## Table of formation energy, density and mean nearest-neighbour distance for crystals that contain niobium

For 12 crystals that contain niobium we computed the formation energy, density and mean nearest-neighbour distance at the PBEsol level in VASP. The results are given in the following table. We list the mean atomic mass for reference. It is taken from the formula rather than computed. Not every crystal here is known to be makeable. Calculations like these cannot show that, and some exist only on paper.

| crystal | formation energy (eV/atom) | mean atomic mass (u) | density (g/cm³) | mean nearest-neighbour distance (Å) |
|---|---|---|---|---|
| HfNbVIrO8 (Pmmm) | −2.37 | 54 | 7.98 | 1.979 |
| BaNbAl2O6 (I-42m) | −2.67 | 38 | 6.00 | 2.010 |
| Sr2NbRuO6 (P4/mmm) | −2.54 | 47 | 6.21 | 2.132 |
| Nb3GeSnC3 (Pm) | 0.39 | 63 | 6.26 | 2.139 |
| Hf2Nb3N5 (I4/mmm) | −1.54 | 71 | 10.79 | 2.190 |
| HfNb3N4 (Pm-3m) | −1.40 | 64 | 9.96 | 2.203 |
| TaNb2C3 (Immm) | −0.65 | 67 | 10.14 | 2.217 |
| NbSeO (Cmmm) | −1.56 | 63 | 6.39 | 2.217 |
| TaNb2P3 (P-3m1) | −0.62 | 77 | 8.05 | 2.507 |
| NbMnNiIr (Pmm2) | −0.22 | 100 | 12.29 | 2.577 |
| NbCoAgRh (Pmmm) | −0.05 | 91 | 10.69 | 2.663 |
| Ta2NbAl6 (C222) | −0.07 | 69 | 6.89 | 2.704 |

The mean nearest-neighbour distance and the mean atomic mass mostly move together here. A crystal with a larger mean nearest-neighbour distance usually also has a higher mean atomic mass. The trend does not hold for NbSeO and Hf2Nb3N5. The mean nearest-neighbour distance is 2.217 Å for NbSeO and 2.190 Å for Hf2Nb3N5, while the mean atomic mass is 63 u for NbSeO, which is lower than the 71 u of Hf2Nb3N5.